For 10 films with (001) faces, the density of states near the Fermi level and work function were computed with CP2K using PBEsol. The values are collected in the table below. Relaxation of the crystal structures had been carried out with r2SCAN before the present calculations.

```
crystal	crystal structure	film	DOS within 0.2 eV of the Fermi level (states/eV per atom)	work function (eV)
Cu(001)	fcc	3.6 Å	0.34	4.82
ZrTa2C3(001)	I4/mmm	13.5 Å	0.35	4.05
Ta4InTe4Se4(001)	F-43m	16.5 Å	0.37	4.77
Cd(001)	I4/mmm	13.1 Å	0.45	3.85
NiRuSiGe(001)	P2_1	9.3 Å	0.45	4.66
Ba2IrO4(001)	I4/mmm	19.8 Å	0.54	2.08
NbNi4P2(001)	P4_2/mnm	7.0 Å	0.79	4.79
LiCoAs(001)	P4/nmm	18.2 Å	0.80	2.95
Ti2AlCu(001)	P2_1/m	7.5 Å	1.72	4.20
Pd(001)	Fd-3m	4.8 Å	1.92	5.01
```

Across these crystals, density of states near the Fermi level and work function appear to vary independently of one another. No crystal in the table exceeds Pd(001) in work function (5.01 eV), and none falls below Ba2IrO4(001) (2.08 eV).